## Crystals of the Cu3Au type and their calculated longitudinal speed of sound, transverse speed of sound and lattice parameter a

The table summarizes the longitudinal speed of sound, transverse speed of sound and lattice parameter a computed for 16 crystals of the Cu3Au type, using the PET-OMat-S method as implemented in UPET 0.3.1.

```
crystal	longitudinal speed of sound (km/s)	transverse speed of sound (km/s)	a (Å)
LaBi3	2.9	1.489	5.02
Ag3Pt	3.7	1.684	4.08
MgPd3	4.3	1.823	3.97
Cu3Ir	4.4	2.025	3.69
Pt3Ru	4.2	2.054	3.93
ScPt3	4.3	2.243	4.00
Pd3Sn	4.5	2.258	4.04
YGa3	4.1	2.268	4.29
Co3Ge	5.1	2.388	3.57
Pd3Ru	4.9	2.543	3.90
NiCu3	5.1	2.550	3.58
FeIr3	4.4	2.913	3.82
Ni3Cu	5.7	2.948	3.53
Ni3Ru	5.7	2.956	3.60
Fe3Ru	5.1	3.287	3.57
ScAl3	7.4	4.472	4.11
```

Crystals with a higher transverse speed of sound tend to show a higher longitudinal speed of sound as well. One counterexample is found in YGa3, whose transverse speed of sound is higher than that of Cu3Ir (2.268 km/s against 2.025 km/s) while its longitudinal speed of sound is lower (4.1 km/s against 4.4 km/s). A similar exception is presented by FeIr3 and Co3Ge. For FeIr3, a higher transverse speed of sound was calculated (2.913 km/s, compared with 2.388 km/s for Co3Ge), but the longitudinal speed of sound obtained for FeIr3 (4.4 km/s) is lower than that of Co3Ge, which amounts to 5.1 km/s.